We calculated the longitudinal speed of sound, mean nearest-neighbour distance, elastic constant C12 and transverse speed of sound of 11 crystals that contain cadmium with r2SCAN, using VASP. The results are listed below.

```
crystal     structure  longitudinal speed of sound (km/s)  mean nearest-neighbour distance (Å)  C12 (GPa)  transverse speed of sound (km/s)
K4CdP2           R-3m                                 3.7                               2.9159       10.8                             2.002
In2CdTe4          I-4                                 2.8                               2.8221       18.5                             1.589
AlCdSbSe          R3m                                 4.2                               2.5549       35.3                             2.217
Cd2TeSe         I-42d                                 3.4                               2.7105       40.2                             1.622
CdSe        rock salt                                 4.1                               2.8471       45.7                             2.184
Ga2CdSnAs4      I-42m                                 4.5                               2.5173       47.2                             2.506
AlCd2AgSe4      I-42m                                 3.8                               2.4952       48.4                             1.784
Cd2SeS           R-3m                                 4.4                               2.7738       51.6                             2.359
Cr2CdSe4       spinel                                 4.4                               2.5622       61.3                             2.231
CdAg          WC type                                 3.4                               2.9414       69.7                             1.556
MgCdO2         P4/mmm                                 6.5                               2.2659       97.0                             3.545
```

The transverse speed of sound and the longitudinal speed of sound tend to rise together: a higher transverse speed of sound usually comes with a higher longitudinal speed of sound. The tendency does not hold for K4CdP2 and AlCd2AgSe4. Although K4CdP2 has a higher transverse speed of sound (2.002 km/s against 1.784 km/s), its longitudinal speed of sound of 3.7 km/s is lower than the 3.8 km/s of AlCd2AgSe4. Of all entries, MgCdO2 has the highest transverse speed of sound (3.545 km/s) and CdAg the lowest transverse speed of sound (1.556 km/s).